## Computed volume per atom and minimum direct gap of some crystals that contain lead

The table collects calculated volume per atom and minimum direct gap for 9 crystals that contain lead. The method was MS2, and the program GPAW. Note the difference in kind: the mean atomic mass comes from the formula, not from the calculations.

```
crystal     structure  volume per atom (Å³)  mean atomic mass (u)  minimum direct gap (eV)
SnPbTe2          R-3m                 32.06                 145.3                     0.20
Pb2SeS         P4/mmm                 27.48                 131.4                     0.22
Pb2SeS         Pmn2_1                 27.50                 131.4                     0.33
Pb2SeS           R-3m                 27.42                 131.4                     0.35
TiPbSO2        P4/mmm                 15.32                  63.8                     0.37
PbS         rock salt                 26.16                 119.6                     0.40
Pb2TeSe          R-3m                 30.92                 155.2                     0.49
NbRhPb   half-Heusler                 20.03                 134.3                     1.24
PbF2         fluorite                 17.17                  81.7                     4.51
```

Of all the crystals listed, SnPbTe2 has the largest volume per atom (32.06 Å³) and TiPbSO2 the smallest (15.32 Å³). On the whole, the volume per atom is larger where the mean atomic mass is higher, though the tendency is not without exceptions.

An exception is NbRhPb: its mean atomic mass is higher than that of Pb2SeS (P4/mmm) (134.3 u against 131.4 u), yet its volume per atom is smaller (20.03 Å³ against 27.48 Å³). The 4 crystals that contain selenium have a mean volume per atom of 28.33 Å³, the others one of 22.15 Å³.